Here we compare 6 crystals of two elements in terms of their density, volume per atom and maximum atomic spin moment. The values were computed with LDA, using VASP. The mean atomic mass is included for reference. It comes from the formula, not from the calculations.

```json
[
  {"crystal": "CoAg", "structure": "WC type", "mean atomic mass (u)": 83.40, "density (g/cm³)": 10.4, "volume per atom (Å³)": 13.27, "max. spin moment of an atom (μB)": 1.63},
  {"crystal": "Fe4P", "structure": "Pm-3m", "mean atomic mass (u)": 50.87, "density (g/cm³)": 6.6, "volume per atom (Å³)": 12.78, "max. spin moment of an atom (μB)": 3.14},
  {"crystal": "GdAu", "structure": "CsCl type", "mean atomic mass (u)": 177.11, "density (g/cm³)": 13.2, "volume per atom (Å³)": 22.30, "max. spin moment of an atom (μB)": 6.75},
  {"crystal": "CrCl2", "structure": "Pnn2", "mean atomic mass (u)": 40.97, "density (g/cm³)": 3.6, "volume per atom (Å³)": 19.14, "max. spin moment of an atom (μB)": 3.37},
  {"crystal": "MnSe", "structure": "Cmc2_1", "mean atomic mass (u)": 66.95, "density (g/cm³)": 5.2, "volume per atom (Å³)": 21.53, "max. spin moment of an atom (μB)": 3.74},
  {"crystal": "CoRu3", "structure": "Pmm2", "mean atomic mass (u)": 90.54, "density (g/cm³)": 12.2, "volume per atom (Å³)": 12.31, "max. spin moment of an atom (μB)": 0.00}
]
```

As a rule, crystals with a larger maximum atomic spin moment also tend to have a larger volume per atom, though the tendency is not strict. A counterexample is provided by Fe4P and CoAg. With a maximum atomic spin moment of 3.14 μB, Fe4P lies above CoAg at 1.63 μB, but its volume per atom, at 12.78 Å³, is smaller than the 13.27 Å³ found for CoAg. The volume per atom is largest for GdAu (22.30 Å³) and smallest for CoRu3 (12.31 Å³). Volumes from LDA tend to be slightly smaller than measured values, so the densities come out slightly too high.